Calculated band gaps of crystals that contain aluminium

This section reports the band gaps of 10 crystals that contain aluminium. The values were computed at the PBEsol+D3(BJ) level using GPAW 26.7.0. Each crystal structure had first been relaxed using PBE. The mean atomic mass is not a calculated result. It follows directly from the chemical formula.

```
crystal       structure  band gap (eV)  mean atomic mass (u)
Li2AlGaO4          C2/m          4.505                  21.8
AlN            wurtzite          3.984                  20.5
GaAl3N4           P-43m          3.280                  25.8
AlGa3O6              R3          2.957                  33.2
MgAl4SnO8         F-43m          1.581                  27.1
Zn2AlGa2InO8         Cm          1.389                  38.6
AlInAg2O4            P1          0.701                  52.7
Al2Ga4As3P2N         C2          0.439                  52.8
GaAlSb2           P-4m2          0.358                  85.1
AlGa2BSb4            Pm          0.000                  83.0
```

The band gap ranges from 0.000 eV for AlGa2BSb4 to 4.505 eV for Li2AlGaO4. A higher mean atomic mass usually goes together with a smaller band gap in this table. Li2AlGaO4 and AlN run against this tendency. Li2AlGaO4 has the higher mean atomic mass (21.8 u against 20.5 u), yet its band gap is larger (4.505 eV against 3.984 eV). These calculations say nothing about whether every crystal listed can be made. Some of the crystals exist only on paper.